## Summary of formation energy and mean nearest-neighbour distance for crystals of space group P-6m2 that contain tin

For 10 crystals of space group P-6m2 that contain tin we calculated the formation energy and mean nearest-neighbour distance with SevenNet-0, running SevenNet, and the results are summarised below. The mean atomic mass column is derived from the formula and is not a result of the runs.

```
crystal,mean atomic mass (u),formation energy (eV/atom),mean nearest-neighbour distance (Å)
Cu5Sn3,84,0.11,2.6080
Ni3CuSn2,80,-0.06,2.5575
Co4GeSn,71,0.01,2.4196
In2CdSnO6,56,-1.34,2.0956
Ti6AlSn,54,-0.34,2.8678
ZnIn2SnO6,51,-1.45,2.0661
In2CuSnO6,51,-1.26,2.0292
MgIn2SnO6,47,-1.70,2.0530
MgSnN2,43,-0.26,2.1676
GeSnO4,43,-1.41,1.7823
```

Crystals with a higher formation energy tend to have a larger mean nearest-neighbour distance as well. The tendency does not hold for Co4GeSn against Ti6AlSn: the formation energy is higher for Co4GeSn (0.01 eV/atom against -0.34 eV/atom), whereas its mean nearest-neighbour distance is smaller (2.4196 Å against 2.8678 Å). In2CuSnO6 and ZnIn2SnO6 go against the tendency too. Although the formation energy of In2CuSnO6 (-1.26 eV/atom) is higher than that of ZnIn2SnO6 (-1.45 eV/atom), the mean nearest-neighbour distance of In2CuSnO6 (2.0292 Å) is smaller than that of ZnIn2SnO6 (2.0661 Å). At the top end, Cu5Sn3 reaches a formation energy of 0.11 eV/atom, and at the bottom end MgIn2SnO6 has -1.70 eV/atom.